Computed densities of states near the Fermi level for a set of crystals that contain nitrogen

The table below lists the densities of states near the Fermi level of 11 crystals that contain nitrogen, as calculated with r2SCAN+SOC in VASP 6.6.1. These calculations start from structures relaxed with a different method, r2SCAN. The mean atomic mass in the table is not a calculated result but follows from the chemical formula.

| crystal | structure | mean atomic mass (u) | DOS within 0.2 eV of the Fermi level (states/eV per atom) |
|---|---|---|---|
| MgVN2 | P6_3/mmc | 26 | 0.18 |
| TiN | zinc blende | 31 | 0.39 |
| TiN | rock salt | 31 | 0.41 |
| ZrTiN2 | P-6m2 | 42 | 0.28 |
| ZrVCN | R3m | 42 | 0.44 |
| MoN | WC type | 55 | 0.54 |
| HfTiN2 | P-6m2 | 64 | 0.27 |
| HfVCN | R3m | 64 | 0.44 |
| InN | WC type | 64 | 0.10 |
| InBSbN | P3m1 | 65 | 0.11 |
| HfN | rock salt | 96 | 0.29 |

No clear relation between mean atomic mass and density of states near the Fermi level is apparent in this table.